Computed density of states near the Fermi level and work function of films that contain tungsten

This table collects density of states near the Fermi level and work function for 9 films that contain tungsten, each calculated with rSCAN in GPAW 26.7.0. Before these calculations, all structures had been relaxed with PBE.

| crystal | crystal structure | film | DOS within 0.2 eV of the Fermi level (states/eV per atom) | work function (eV) |
|---|---|---|---|---|
| RuReW2(010) | – | 9 Å, Ru at the surface | 1.202 | 5.1 |
| W5Mo(010) | Cmmm | 4.5 Å | 0.957 | 4.7 |
| Nb4W2C3(10-10) | – | 8 Å, W at the surface | 0.660 | 4.1 |
| WSiGe(110) | – | 12 Å, Ge at the surface | 0.571 | 4.4 |
| NbWSi4(100) | C2/m | 8.0 Å | 0.535 | 4.4 |
| Pt2W5Si5Ge3(110) | – | 12 Å, Pt at the surface | 0.498 | 5.0 |
| NbW2Si6(110) | C2/m | 8.6 Å | 0.406 | 4.8 |
| WMoSi4(110) | Cmme | 7.9 Å | 0.404 | 4.9 |
| WMo3Si8(010) | Immm | 7.9 Å | 0.376 | 4.6 |

The highest density of states near the Fermi level in the table belongs to RuReW2(010), at 1.202 states/eV per atom, and the lowest to WMo3Si8(010), at 0.376 states/eV per atom. Across these crystals, knowing the work function says little about the density of states near the Fermi level. Averaged over the 6 crystals that contain silicon, the density of states near the Fermi level is 0.465 states/eV per atom. The remaining crystals average 0.940 states/eV per atom.